## Crystals that contain zirconium: elastic constant C44 and Debye temperature

For 16 crystals that contain zirconium, the elastic constant C44 and Debye temperature were calculated with PET-MAD-S 1.6. The calculations were run in UPET, and the results are collected in the table.

```
crystal	structure	C44 (GPa)	elastic Debye temperature (K)
Zr2Hf2C3N	R-3m	166.8	566.8
Zr3HfNb4N8	P-6m2	160.6	663.7
Zr2HfNb2N5	R3m	159.1	527.8
ZrHf2NbN4	P-6m2	156.9	590.6
ZrSi3GeSnN8	R3m	130.9	763.1
Zr2TaC2N	I4/mmm	122.8	580.7
ZrHf2N4	spinel	120.0	467.9
Zr3Si3N8	R-3m	110.7	722.6
ZrTi7S8	P-6m2	99.3	547.5
ZrAl2	cubic Laves	92.8	585.2
Zr3Ge3N8	R-3m	73.7	531.3
ZrTiPd2Sn2	P-4m2	60.6	318.9
ZrNbN2	P4/mmm	48.1	516.5
ZrRu	CsCl type	40.0	333.9
ZrCuN2	P3m1	36.7	485.3
Zr3PtS8	R-3m	17.9	276.1
```

In general, the elastic constant C44 is higher where the Debye temperature is higher. An exception is found for Zr3Si3N8 and Zr2Hf2C3N: the Debye temperature of Zr3Si3N8 is higher (722.6 K against 566.8 K), yet its elastic constant C44 is lower (110.7 GPa against 166.8 GPa).